# Tabulated maximum atomic spin moment, density, band gap and mean nearest-neighbour distance of crystals that contain oxygen

The table below lists the maximum atomic spin moment, density, band gap and mean nearest-neighbour distance of 9 crystals that contain oxygen, as calculated with PBEsol in the unnamed code.

| crystal | max. spin moment of an atom (μB) | density (g/cm³) | band gap (eV) | mean nearest-neighbour distance (Å) |
|---|---|---|---|---|
| PrSmO3 (P3m1) | 5.1 | 7.90 | 0.000 | 2.3253 |
| BaCaInRuO6 (F-43m) | 1.6 | 6.17 | 0.254 | 2.1345 |
| Gd3GaO6 (Cm) | 6.8 | 7.14 | 2.407 | 2.0671 |
| KCrSbO3 (Imm2) | 2.1 | 4.95 | 0.000 | 1.9957 |
| Co3TeO6 (R3) | 2.5 | 6.35 | 0.000 | 1.9845 |
| V2O3 (R-3c) | 0.8 | 5.32 | 0.000 | 1.9470 |
| Nb2NiO6 (P-1) | 1.5 | 5.20 | 0.859 | 1.8425 |
| Mn2P2O7 (C2/m) | 4.1 | 3.77 | 1.654 | 1.6420 |
| MgMnC2O6 (R-3) | 4.2 | 3.42 | 2.203 | 1.4592 |

In general, crystals with a higher density also have a larger mean nearest-neighbour distance, although the relation is not strict. The tendency is not followed by V2O3 and KCrSbO3. Here V2O3 has the higher density, 5.32 g/cm³ compared with 4.95 g/cm³, while its mean nearest-neighbour distance of 1.9470 Å is smaller than the value of 1.9957 Å for KCrSbO3. The mean nearest-neighbour distance ranges from 1.4592 Å for MgMnC2O6 to 2.3253 Å for PrSmO3.

The band gaps here are from PBEsol, which usually gives smaller values than measurement.